**Computed electron affinity, ionisation energy and band gap of films that contain nitrogen**

For 9 films that contain nitrogen, the electron affinity, ionisation energy and band gap were computed with VASP using MS2. The values are collected in the table below. Relaxation of the crystal structures had been carried out with PBE before the present calculations.

| crystal | crystal structure | film | electron affinity (eV) | ionisation energy (eV) | band gap (eV) |
|---|---|---|---|---|---|
| Al2B5N7(110) | – | 9 Å, Al at the surface | 2.52 | 2.943 | 0.43 |
| InN(11-20) | wurtzite | 7.1 Å | 4.83 | 5.403 | 0.57 |
| Sc2AlN3(10-10) | P-3m1 | 13.4 Å | 2.94 | 3.959 | 1.02 |
| Si2GeN4(010) | P2_1/m | 7.5 Å | 4.84 | 5.954 | 1.11 |
| Ge2N2O(010) | Cmc2_1 | 11.7 Å | 4.83 | 6.779 | 1.95 |
| Si3N4(0001) | P6_3/m | 5.9 Å | 3.70 | 6.249 | 2.55 |
| AlN(10-10) | wurtzite | 5.4 Å | 2.99 | 5.735 | 2.74 |
| BN(110) | – | 9 Å, B at the surface | 4.06 | 6.829 | 2.77 |
| Si2N2O(010) | Cmc2_1 | 11.1 Å | 3.28 | 6.689 | 3.41 |

Crystals with a higher ionisation energy tend to have a larger band gap as well. Counter to this trend, the ionisation energy of Ge2N2O(010) (6.779 eV) is higher than that of AlN(10-10) (5.735 eV), and yet the band gap of Ge2N2O(010) (1.95 eV) is smaller than that of AlN(10-10) (2.74 eV).